## Calculated band gap and lattice parameter a for crystals of space group Pmmn that contain sulfur

For 8 crystals of space group Pmmn that contain sulfur, the band gap and lattice parameter a given here come from LDA calculations run in SIESTA 5.4.2. Mean atomic masses are taken from the formulas, not from the calculations.

| crystal | mean atomic mass (u) | band gap (eV) | a (Å) |
|---|---|---|---|
| Hg2TeS | 140.21 | 0.0 | 3.96 |
| CdPbS2 | 95.93 | 0.5 | 3.93 |
| ZnPbS2 | 84.17 | 0.2 | 3.71 |
| MgPbS2 | 73.91 | 1.1 | 3.84 |
| WMoS4 | 68.01 | 0.7 | 3.13 |
| TaMoS4 | 67.52 | 0.0 | 3.21 |
| MoSnS4 | 57.15 | 0.0 | 3.32 |
| VMoS4 | 45.86 | 0.0 | 3.12 |

Among these crystals, the largest lattice parameter a belongs to Hg2TeS and the smallest lattice parameter a to VMoS4. As a rule, though not strictly, mean atomic masses and lattice parameters a rise together in this table.

WMoS4 and MoSnS4 go against this tendency: WMoS4 has the higher mean atomic mass (68.01 u against 57.15 u), yet its lattice parameter a is smaller (3.13 Å against 3.32 Å). The 4 crystals that contain molybdenum have a mean lattice parameter a of 3.19 Å, the others one of 3.86 Å. Calculations with LDA usually underestimate band gaps compared with measurement.